Each row is one of 19 crystals that contain bismuth, with its transverse speed of sound, Poisson's ratio and formation energy as calculated with MACE-MPA-0 in MACE.

\begin{tabular}{lrrrr}
\hline
crystal & structure & transverse speed of sound (km/s) & Poisson's ratio & formation energy (eV/atom) \\
\hline
AuPdBi8 & C222 & 0.892 & 0.423 & -0.0740 \\
AuPdSn4Bi4 & C2 & 1.002 & 0.334 & -0.1161 \\
GaBi2SbTe6 & Cm & 1.047 & 0.343 & -0.0454 \\
NiBi2 & P31m & 1.145 & 0.356 & -0.0253 \\
AlInBi2 & R-3m & 1.200 & 0.375 & 0.1093 \\
CuBiO2 & Pnma & 1.455 & 0.395 & -0.8474 \\
FeNiBi2 & Cmmm & 1.506 & 0.359 & 0.2843 \\
SnPbBiSbCl2O4 & Amm2 & 1.524 & 0.313 & -1.4298 \\
BiSb2As5Te6 & Pm & 1.550 & 0.302 & -0.0336 \\
GaInBiAs & Cm & 1.582 & 0.333 & -0.0918 \\
RuBiO3 & R3c & 1.976 & 0.366 & -1.1020 \\
Gd4BiSbO4 & P4/mmm & 2.003 & 0.305 & -2.7593 \\
Zr2GaBiTe2 & P-4m2 & 2.400 & 0.252 & -0.6569 \\
K2NbBiO6 & R3 & 2.412 & 0.298 & -1.9392 \\
NaZr2BiO6 & C2/m & 2.534 & 0.264 & -2.6124 \\
In3BiO6 & R3 & 2.567 & 0.330 & -1.6101 \\
Ba4BiSb2AsO12 & I4/mmm & 2.971 & 0.285 & -2.1095 \\
Y2TaBiO7 & Imma & 3.284 & 0.282 & -2.9857 \\
ScAl2BiO6 & P4/mmm & 4.013 & 0.272 & -2.5718 \\
\hline
\end{tabular}

As a rough rule in this table, a higher formation energy goes along with a lower transverse speed of sound, with some exceptions. Take FeNiBi2 and AuPdBi8, though. The formation energy of FeNiBi2 is higher, 0.2843 eV/atom to −0.0740 eV/atom, but its transverse speed of sound, at 1.506 km/s, is higher than the 0.892 km/s of AuPdBi8. The 10 crystals that contain oxygen have a mean formation energy of −1.9967 eV/atom, and the rest a mean of −0.0722 eV/atom.